Below are 7 crystals of space group P4mm. Their densities of states near the Fermi level come from LDA calculations run in SIESTA. Before these calculations, the structures had been relaxed with PBE. Unlike the other columns, the mean atomic mass comes from the formula, not from the calculations.

| crystal | DOS within 0.2 eV of the Fermi level (states/eV per atom) | mean atomic mass (u) |
|---|---|---|
| MnFeCo3Ni3 | 1.3 | 58 |
| MnNi2Pd | 1.3 | 70 |
| CoNi2Cu | 1.1 | 60 |
| Mn2Fe3Ni4Pt | 0.9 | 71 |
| SrRu2PbO6 | 0.8 | 59 |
| Fe2PdPt | 0.8 | 103 |
| BaSrZrNbO6 | 0.2 | 51 |

Knowing the mean atomic mass of a crystal in this set says little about its density of states near the Fermi level. Split by whether they contain nickel, the crystals give mean densities of states near the Fermi level of 1.2 states/eV per atom (the 4 that do) and 0.6 states/eV per atom (the rest).

Some of these crystals exist only on paper. Calculations like these do not show which of them can be made.